Computed values of surface energy, electron affinity and ionisation energy across films with (100) faces

Calculations with PBEsol in GPAW were carried out for 11 films with (100) faces. The table gives the resulting surface energy, electron affinity and ionisation energy.

```
crystal	crystal structure	film	surface energy (J/m²)	electron affinity (eV)	ionisation energy (eV)
CsCuO(100)	Cmcm	8.9 Å	0.233	1.7	2.441
K3AuGe4(100)	Pmmn	13.1 Å	0.328	2.5	3.057
In3Sb2As(100)	I-4m2	6.8 Å	0.497	4.5	4.636
BaSeS3(100)	P2_1/m	16.3 Å	0.318	3.7	4.778
PbTe(100)	NiAs type	4.5 Å	0.253	3.8	4.822
BaZnSO(100)	Cmcm	3.9 Å	0.529	2.2	4.842
Al2BSbAs2(100)	Imm2	7.8 Å	0.811	4.6	5.267
Zn6TeSe3S2(100)	C2	17.9 Å	0.472	4.0	5.485
Al5As2P3(100)	Imm2	5.9 Å	0.971	5.2	5.489
Al2InAsP2(100)	Imm2	4.0 Å	0.674	3.8	5.696
ZnCdO2(100)	Pmn2_1	6.8 Å	0.851	5.0	5.900
```

As a rule, the crystals whose surface energy is higher are also those whose ionisation energy is higher. The tendency is not without exceptions. The tendency does not hold for K3AuGe4(100) and PbTe(100): with 0.328 J/m² the surface energy of K3AuGe4(100) is higher than the 0.253 J/m² of PbTe(100), while the ionisation energy of K3AuGe4(100), 3.057 eV, is lower than that of PbTe(100), 4.822 eV. At the two ends of the range in surface energy are CsCuO(100), with 0.233 J/m², and Al5As2P3(100), with 0.971 J/m².